## Fermi velocity, lattice parameter a, density of states near the Fermi level and density for a set of crystals with the Heusler structure that contain tin

This table contains calculated values of Fermi velocity, lattice parameter a, density of states near the Fermi level and density for 7 crystals with the Heusler structure that contain tin. All calculations were done in GPAW using MS2.

```
crystal  mean Fermi velocity (×10⁵ m/s)  a (Å)  DOS within 0.2 eV of the Fermi level (states/eV per atom)  density (g/cm³)
HfPt2Sn                             6.4  6.559                                                      0.491           16.181
MnAu2Sn                             9.0  6.608                                                      0.262           13.067
HfNi2Sn                             4.3  6.191                                                      0.505           11.605
LuNi2Sn                             4.0  6.291                                                      0.632           10.964
ScPd2Sn                             5.3  6.514                                                      0.446            9.048
TiNi2Sn                             3.6  6.042                                                      0.595            8.553
ScNi2Sn                             3.9  6.184                                                      0.607            7.893
```

For most crystals in the table, a higher Fermi velocity corresponds to a higher density. This does not hold for MnAu2Sn and HfPt2Sn: MnAu2Sn has the higher Fermi velocity of the two, 9.0 ×10⁵ m/s compared with 6.4 ×10⁵ m/s, while its density of 13.067 g/cm³ is lower than the 16.181 g/cm³ of HfPt2Sn. For the 4 crystals that contain nickel, the mean density is 9.754 g/cm³. The rest have a mean of 12.765 g/cm³.